### Crystals that contain tantalum, transverse speed of sound and bulk modulus

Computed with r2SCAN (VASP): transverse speed of sound and bulk modulus for 11 crystals that contain tantalum.

| crystal | transverse speed of sound (km/s) | bulk modulus (GPa) |
|---|---|---|
| KTaO3 (R-3) | 2.520 | 84 |
| TaNbAl6 (Cmmm) | 4.488 | 141 |
| TaInO4 (P2/c) | 3.052 | 190 |
| ScTaFe2 (Heusler) | 3.248 | 193 |
| TaSi2 (P6_222) | 4.143 | 196 |
| Rb2TaNbO6 (Fm-3m) | 4.420 | 198 |
| K2TaNbO6 (Fm-3m) | 4.703 | 202 |
| KTaO3 (cubic perovskite) | 4.399 | 210 |
| TaFe2W (Heusler) | 2.306 | 228 |
| Ta2WB6 (R-3m) | 3.859 | 309 |
| TaN (NiAs type) | 3.715 | 348 |

TaN tops the table in bulk modulus with 348 GPa, while KTaO3 (R-3) sits at the bottom with 84 GPa. In this set, the transverse speed of sound shows no clear trend with the bulk modulus.